This table gives calculated values of the net spin moments per atom for 10 crystals that contain iridium, obtained with LDA in Quantum ESPRESSO. Before these calculations, the structures had been relaxed with a different method, PBE. The mean atomic masses are determined by the formulas, not by the calculations.

```
crystal     structure  mean atomic mass (u)  net moment per atom (μB)
Co2Ir          I4/mmm                 103.4                     1.087
Co2IrRu          C2/m                 102.8                     0.624
CoIrW6           Pm-3                 169.3                     0.109
Co2Ir          I4/mcm                 103.4                     1.264
Co8Ag3Ir3        P3m1                  98.0                     0.925
Co5Ir            Amm2                  81.1                     1.380
Sr2PdIrO6        I4/m                  57.0                     0.199
Fe3Ir3AsP2         Pm                  97.9                     0.679
Ir3O4           Fd-3m                  91.5                     0.000
Ni2Ir          I4/mcm                 103.2                     0.280
```

Of the crystals listed, Co5Ir has the largest net spin moment per atom, 1.380 μB, and Ir3O4 has the smallest, 0.000 μB. In this set of crystals, net spin moment per atom and mean atomic mass appear to be unrelated. Among the 6 crystals that contain cobalt, the net spin moment per atom averages 0.898 μB, and among the others it averages 0.290 μB.